### Table of volume per atom and birefringence for crystals of three elements

I have now computed volume per atom and birefringence for 13 crystals of three elements with PBE, running VASP, and the results are collected in the following table.

```json
[
  {"crystal": "Na3PS4", "structure": "P-42_1c", "volume per atom (Å³)": 21.9, "birefringence, extraordinary less ordinary index": -0.010},
  {"crystal": "LaTaO4", "structure": "I-4m2", "volume per atom (Å³)": 16.5, "birefringence, extraordinary less ordinary index": -0.101},
  {"crystal": "TiSiO4", "structure": "P-6m2", "volume per atom (Å³)": 20.9, "birefringence, extraordinary less ordinary index": 0.002},
  {"crystal": "ZrSiO4", "structure": "I-4m2", "volume per atom (Å³)": 11.7, "birefringence, extraordinary less ordinary index": 0.061},
  {"crystal": "Li6TeO6", "structure": "R-3", "volume per atom (Å³)": 10.2, "birefringence, extraordinary less ordinary index": 0.040},
  {"crystal": "K2HfCl6", "structure": "Fm-3m", "volume per atom (Å³)": 29.7, "birefringence, extraordinary less ordinary index": 0.000},
  {"crystal": "LiAsO3", "structure": "R-3", "volume per atom (Å³)": 10.0, "birefringence, extraordinary less ordinary index": -0.245},
  {"crystal": "Ba4SeS3", "structure": "Pm-3m", "volume per atom (Å³)": 34.1, "birefringence, extraordinary less ordinary index": 0.000},
  {"crystal": "InB3N4", "structure": "P-43m", "volume per atom (Å³)": 8.2, "birefringence, extraordinary less ordinary index": 0.000},
  {"crystal": "RbNaH2", "structure": "P4/mmm", "volume per atom (Å³)": 21.8, "birefringence, extraordinary less ordinary index": -0.016},
  {"crystal": "Al3GaP4", "structure": "P-43m", "volume per atom (Å³)": 20.9, "birefringence, extraordinary less ordinary index": 0.000},
  {"crystal": "ZnCd3Se4", "structure": "P-43m", "volume per atom (Å³)": 28.2, "birefringence, extraordinary less ordinary index": 0.000},
  {"crystal": "LuTaO4", "structure": "P-4m2", "volume per atom (Å³)": 11.3, "birefringence, extraordinary less ordinary index": -0.295}
]
```

Knowing the birefringence of a crystal here tells me little about its volume per atom. ZrSiO4 comes out with the highest birefringence in the table, 0.061, while the lowest birefringence, -0.295, belongs to LuTaO4.